## Crystals that contain arsenic: calculated density and volume per atom

The following table summarises calculated density and volume per atom for 7 crystals that contain arsenic, obtained with PBE in VASP 6.6.1. The mean atomic mass given in the table is not a calculated result but follows directly from the chemical formula.

| crystal | structure | mean atomic mass (u) | density (g/cm³) | volume per atom (Å³) |
|---|---|---|---|---|
| SnAs2H4N2 | C2/m | 33 | 4.2 | 13.3 |
| In3B2As | P-6m2 | 74 | 5.8 | 21.1 |
| Ga2As2Te | P4/mmm | 83 | 6.2 | 22.4 |
| SnAs2 | I4/mmm | 90 | 6.5 | 22.8 |
| AlGa5As6 | P-4m2 | 69 | 4.8 | 23.7 |
| Sb3As | Cu3Au type | 110 | 7.2 | 25.5 |
| GaIn5As6 | P-4m2 | 91 | 5.3 | 28.8 |

Among all entries, the largest volume per atom is found for GaIn5As6 and the smallest volume per atom for SnAs2H4N2, with values of 28.8 Å³ and 13.3 Å³ respectively. On the whole, the mean atomic mass follows the volume per atom, with crystals of larger volume per atom mostly showing a higher mean atomic mass.

Comparing AlGa5As6 with Ga2As2Te shows a departure from the tendency: AlGa5As6 has the larger volume per atom (23.7 Å³ versus 22.4 Å³) but the lower mean atomic mass (69 u versus 83 u). The 3 crystals that contain gallium have a mean volume per atom of 25.0 Å³, while the mean for the remaining crystals is 20.7 Å³.